Calculated effective electron mass and band gap of crystals that contain arsenic

Calculations with PBEsol, carried out in GPAW 26.7.0, provide the effective electron mass and band gap of the 8 crystals that contain arsenic listed in the table below. The calculations were performed on crystal structures that had first been relaxed with PBE.

| crystal | structure | electron mass (mₑ) | band gap (eV) |
|---|---|---|---|
| AlGa5As6 | C222 | 0.026 | 0.40 |
| AlGa2SbAs2 | Cm | 0.029 | 0.32 |
| CsAu3AsCl | P3m1 | 0.185 | 0.56 |
| PbSbAsO6 | P312 | 0.338 | 1.86 |
| SrAs2H4O8 | P-1 | 0.521 | 3.74 |
| NaLiAs2F12 | R-3m | 1.055 | 4.62 |
| Li2BiAsF12 | P-1 | 1.945 | 2.58 |
| Au2SbAsO8 | C2 | 2.200 | 1.72 |

Crystals with a larger band gap tend to have a larger effective electron mass as well, although the relation is not strict. The tendency does not hold for SrAs2H4O8 and Au2SbAsO8. The band gap is 3.74 eV for SrAs2H4O8 and 1.72 eV for Au2SbAsO8, but the effective electron mass of SrAs2H4O8, 0.521 mₑ, is smaller than the 2.200 mₑ of Au2SbAsO8. The largest band gap in the table belongs to NaLiAs2F12, at 4.62 eV, while the smallest is that of AlGa2SbAs2, at 0.32 eV.